With PBE in PySCF, we calculate the minimum direct gaps of 10 crystals that contain calcium and list them below. r2SCAN supplies the relaxed structures on which these calculations rest. The formula gives the mean atomic mass directly, independent of the calculations.

| crystal | structure | mean atomic mass (u) | minimum direct gap (eV) |
|---|---|---|---|
| CsCaBr3 | cubic perovskite | 82.54 | 4.77 |
| CaO | rock salt | 28.04 | 4.34 |
| CaTe | rock salt | 83.84 | 2.93 |
| CaHfAl2O6 | R32 | 36.85 | 3.99 |
| SrCaSn2O6 | Fm-3m | 46.11 | 1.32 |
| CaZrAl2O6 | R32 | 28.13 | 3.71 |
| CaSe | rock salt | 59.52 | 3.16 |
| CaTiAl2O6 | R32 | 23.79 | 2.19 |
| CaMg2N2 | P-3m1 | 23.34 | 2.15 |
| CaS | rock salt | 36.07 | 3.56 |

CsCaBr3 has the largest minimum direct gap in the table, 4.77 eV, and SrCaSn2O6 has the smallest minimum direct gap, 1.32 eV. Knowing the mean atomic mass of a crystal in this table tells us little about its minimum direct gap. Going down the group in CaO 4.34 eV, CaS 3.56 eV, CaSe 3.16 eV, CaTe 2.93 eV, the minimum direct gap decreases every time. CsCaBr3 and CaTe have nearly the same mean atomic mass, 82.54 u and 83.84 u, yet their minimum direct gap differs clearly: 4.77 eV against 2.93 eV.